I calculated the bulk modulus and shear modulus of 9 crystals of space group Cm with SevenNet-l3i5, running SevenNet, and set out the values in the table below. I have included the mean atomic mass for reference. It is taken from the formula, not computed.

| crystal | mean atomic mass (u) | bulk modulus (GPa) | shear modulus (GPa) |
|---|---|---|---|
| ZrHfTi2Si8 | 49 | 147.29 | 75 |
| CoRu3Mo2 | 92 | 276.08 | 56 |
| ScAlIn2N4 | 45 | 138.83 | 53 |
| LuZrAuPt3 | 175 | 149.32 | 46 |
| In8PN7 | 65 | 112.55 | 40 |
| AlGaIn3P3N2 | 56 | 84.27 | 31 |
| AlGaInAs3 | 73 | 56.79 | 28 |
| AlGaIn3As5 | 82 | 54.33 | 25 |
| Ga5InSb3As3 | 88 | 42.99 | 22 |

The highest bulk modulus in the table belongs to CoRu3Mo2 and the lowest to Ga5InSb3As3. A higher bulk modulus goes, in most cases, with a higher shear modulus. I note an exception in CoRu3Mo2 and ZrHfTi2Si8. Although CoRu3Mo2 has a higher bulk modulus (276.08 GPa) than ZrHfTi2Si8 (147.29 GPa), its shear modulus of 56 GPa is lower than the 75 GPa found for ZrHfTi2Si8.